Each of the 8 sheets that contain bismuth below was calculated with LDA in PySCF, and the table gives the resulting ionisation energy, band gap and electron affinity. These values rest on structures relaxed earlier with PBE+D3(BJ).

```
crystal              form  ionisation energy (eV)  band gap (eV)  electron affinity (eV)
Bi2Te3       single layer                    5.52            1.0                   4.557
Bi3SbTe6         3 layers                    5.09            0.4                   4.718
Bi2Sb2Te5Se      3 layers                    5.10            0.3                   4.797
Bi4AsTe4Cl   single layer                    5.05            0.2                   4.840
Bi4Te4SeS        2 layers                    5.38            0.5                   4.844
BiSb3Te2Se4  single layer                    5.66            0.8                   4.854
Bi2S3        single layer                    6.25            1.3                   4.938
BiSbTeSe2        2 layers                    5.46            0.5                   4.968
```

Crystals with a larger band gap mostly have a higher ionisation energy as well, though not in every case. This does not hold for Bi2Te3 against BiSb3Te2Se4. With 1.0 eV its band gap is larger than the 0.8 eV of BiSb3Te2Se4, but its ionisation energy is lower: 5.52 eV compared with 5.66 eV. The largest band gap in the set belongs to Bi2S3 at 1.3 eV, the smallest to Bi4AsTe4Cl at 0.2 eV.